## Computed volume per atom and density of crystals of space group Cm

The values in this table are volume per atom and density for 16 crystals of space group Cm, calculated in VASP at the PBEsol level. Keep in mind that the average atomic mass is simply worked out from the formula and involves no calculation of the crystal.

| crystal | volume per atom (Å³) | density (g/cm³) | mean atomic mass (u) |
|---|---|---|---|
| In2Ag2Bi | 22.486 | 9.664 | 130.87 |
| In5Ag4Sn3 | 22.114 | 8.521 | 113.48 |
| Cd2Hg6SeS7 | 25.777 | 6.973 | 108.23 |
| GeSnSe2 | 23.953 | 6.053 | 87.32 |
| La3Al2Ga2Cl | 23.551 | 5.690 | 80.70 |
| W3MoSi7Ge | 13.551 | 9.361 | 76.39 |
| AlGa2InAs4 | 24.070 | 5.010 | 72.62 |
| Si8GeSnPb2 | 24.037 | 4.781 | 69.20 |
| HfWO5 | 14.122 | 7.430 | 63.19 |
| Si7GeSn4 | 24.644 | 4.178 | 62.01 |
| GaCdCuS3 | 20.286 | 4.664 | 56.98 |
| MgZn2HgO4 | 13.094 | 6.652 | 52.46 |
| YSc2Ga3N6 | 11.123 | 5.872 | 39.34 |
| YSc5GaN7 | 11.469 | 4.979 | 34.39 |
| Al3Ga2CuO8 | 10.711 | 4.562 | 29.42 |
| SiC3 | 8.384 | 3.175 | 16.03 |

At the top end of the density column sits In2Ag2Bi with 9.664 g/cm³. At the bottom end sits SiC3 with 3.175 g/cm³. If you compare mean atomic masses and densities, the crystals with the higher mean atomic masses mostly also have the higher densities. La3Al2Ga2Cl goes against this. Its mean atomic mass is higher than that of HfWO5 (80.70 u against 63.19 u), yet its density is lower (5.690 g/cm³ against 7.430 g/cm³). The volume per atom explains why La3Al2Ga2Cl is less dense than HfWO5 despite its heavier atoms. In La3Al2Ga2Cl it is 23.551 Å³, in HfWO5 it is 14.122 Å³, and density is mean atomic mass divided by that volume. With mean atomic masses of 63.19 u and 62.01 u, HfWO5 and Si7GeSn4 are very close in mean atomic mass. Their densities, 7.430 g/cm³ and 4.178 g/cm³, are not. Among the crystals, 3 contain indium. Their average density is 7.732 g/cm³, against 5.721 g/cm³ for the rest of the table.